The minimum optical phonon frequency and volume per atom of crystals that contain cadmium from calculation

This table holds calculated minimum optical phonon frequency and volume per atom for 14 crystals that contain cadmium. The calculations used PET-MAD-S 1.6 and were run in UPET.

| crystal | structure | min. optical phonon at Γ (cm⁻¹) | volume per atom (Å³) |
|---|---|---|---|
| Hf3CdN4 | Pm-3m | 112.04 | 11.89 |
| LiCdAg2 | P4/mmm | 88.77 | 17.13 |
| CsCdF3 | cubic perovskite | 82.14 | 17.89 |
| CaCdPF | P4/nmm | 53.88 | 18.52 |
| BeCdSeS | Pmm2 | 86.31 | 20.77 |
| Cd2Sn2AsP3 | C2 | 56.40 | 26.19 |
| Cd2SeS | P6_3mc | 27.15 | 27.02 |
| ZnCd3Se4 | P-43m | 42.59 | 27.16 |
| MgCdSe2 | P3m1 | 51.12 | 27.55 |
| Cs2CdAu4S4 | Ibam | 16.64 | 28.02 |
| Be3Cd4Te6Se | Cm | 28.53 | 28.31 |
| Cd3PbSeS3 | P3m1 | -32.07 | 28.43 |
| ZrCdCu2Te4 | Aem2 | 23.63 | 30.28 |
| Cd4Te2SeS | P3m1 | 24.58 | 30.95 |

Where the volume per atom is larger, the minimum optical phonon frequency is mostly lower. An exception to this is MgCdSe2. Its volume per atom (27.55 Å³) is larger than that of Cd2SeS (27.02 Å³), yet its minimum optical phonon frequency (51.12 cm⁻¹) is higher than the 27.15 cm⁻¹ of Cd2SeS. Another exception concerns Cd4Te2SeS and Cs2CdAu4S4: Cd4Te2SeS has the larger volume per atom (30.95 Å³ against 28.02 Å³), yet its minimum optical phonon frequency of 24.58 cm⁻¹ is higher than the 16.64 cm⁻¹ of Cs2CdAu4S4. In this set, Cd4Te2SeS has the largest volume per atom and Hf3CdN4 the smallest volume per atom, with values of 30.95 Å³ and 11.89 Å³. The volume per atom hardly differs between Be3Cd4Te6Se (28.31 Å³) and Cd3PbSeS3 (28.43 Å³), while the minimum optical phonon frequency does: 28.53 cm⁻¹ against -32.07 cm⁻¹.

Any negative frequency in this table is an imaginary frequency. Its presence means that the structure is not stable in its current form. Not all of these crystals are known to be makeable, and some exist only on paper. Calculations like these do not settle that.